### Young's modulus, volume per atom and bulk modulus for a set of crystals of space group Cm

This table gives the Young's modulus, volume per atom and bulk modulus of 9 crystals of space group Cm. The figures were calculated, using MACE-MPA-0 within MACE.

```
crystal       Young's modulus (GPa)  volume per atom (Å³)  bulk modulus (GPa)
BaSr3I4O2                     21.48                33.990               24.84
Ga3InSb3P                     61.29                28.978               48.10
Ga6In2SbAsP6                  88.74                23.678               68.33
SiGe                         112.55                21.740               78.26
YScC3N6                      111.63                12.224              115.78
MgCuO2                        80.55                12.008              120.69
Sc2TiSiO7                    153.15                12.655              137.46
Zr2TiTaSi8                   251.33                15.620              152.97
ZrHf5C3N3                    359.36                12.203              267.17
```

The Young's modulus and the bulk modulus tend to rise together: a higher Young's modulus mostly goes with a higher bulk modulus. One case running against this is SiGe, whose Young's modulus (112.55 GPa) exceeds that of MgCuO2 (80.55 GPa) while its bulk modulus (78.26 GPa) is lower than that of MgCuO2 (120.69 GPa). The Young's modulus ranges from 21.48 GPa for BaSr3I4O2 up to 359.36 GPa for ZrHf5C3N3.